Using the unnamed code at the HSE06 level, the mean nearest-neighbour distance, bulk modulus and transverse speed of sound were worked out for 6 crystals of space group Amm2, as the table shows.

<table>
<tr><th>crystal</th><th>mean nearest-neighbour distance (Å)</th><th>bulk modulus (GPa)</th><th>transverse speed of sound (km/s)</th></tr>
<tr><td>Ti3Ag5</td><td>2.8383</td><td>88.52</td><td>2.04</td></tr>
<tr><td>W2Si3Ge</td><td>2.5960</td><td>230.28</td><td>4.38</td></tr>
<tr><td>Zr2TeSe</td><td>2.7782</td><td>113.89</td><td>3.08</td></tr>
<tr><td>W2SiGe3</td><td>2.6356</td><td>209.76</td><td>3.93</td></tr>
<tr><td>WMoSiGe3</td><td>2.6290</td><td>203.70</td><td>4.19</td></tr>
<tr><td>TaWMo2N4</td><td>2.1612</td><td>388.14</td><td>4.03</td></tr>
</table>

Crystals with a higher bulk modulus mostly had a smaller mean nearest-neighbour distance. The tendency did not hold for W2SiGe3 and WMoSiGe3. Although W2SiGe3 had the higher bulk modulus, 209.76 GPa against 203.70 GPa, its mean nearest-neighbour distance was larger (2.6356 Å against 2.6290 Å). No crystal in the table exceeded the mean nearest-neighbour distance of Ti3Ag5, which came to 2.8383 Å, and none fell below the 2.1612 Å of TaWMo2N4.